## Survey of outward shift of the neighbours, density of states near the Fermi level and maximum shift of a host atom in point defects in crystals that contain antimony

Listed below are 7 point defects in crystals that contain antimony with their outward shift of the neighbours, density of states near the Fermi level and maximum shift of a host atom. All values were computed with PBE using VASP.

```
crystal    crystal structure                                       defect  mean outward shift of neighbours (Å)  DOS within 0.4 eV of the Fermi level (states/eV per atom)  max. shift of a host atom (Å)
Hf2CuSb3               P-4m2                 Hf vacancy, cell of 23 atoms                                -0.018                                                       0.55                           0.23
MgPtSb          half-Heusler                 Mg vacancy, cell of 23 atoms                                 0.055                                                       0.46                           0.05
MgAgSb                P4/nmm          Mg-on-Ag antisite, cell of 24 atoms                                 0.024                                                       0.28                           0.21
AlInSbN                  R3m                  N vacancy, cell of 27 atoms                                -0.960                                                       0.24                           0.96
GaInSbP                 P3m1                  P vacancy, cell of 35 atoms                                -0.519                                                       0.20                           2.42
AlGa2Sb2P               P3m1  Sb vacancy (next to 4 Ga), cell of 23 atoms                                -0.206                                                       0.16                           0.41
Ga2SbP                   R3m           Sb-on-P antisite, cell of 28 atoms                                 0.208                                                       0.05                           0.24
```

Of all entries, the P vacancy in GaInSbP has the largest maximum shift of a host atom, at 2.42 Å. The Mg vacancy in MgPtSb has the smallest, at 0.05 Å. Crystals with a larger outward shift of the neighbours tend to have a smaller maximum shift of a host atom. The Sb-on-P antisite in Ga2SbP and the Mg-on-Ag antisite in MgAgSb depart from this. The Sb-on-P antisite in Ga2SbP has the larger outward shift of the neighbours (0.208 Å against 0.024 Å), yet its maximum shift of a host atom is larger (0.24 Å against 0.21 Å).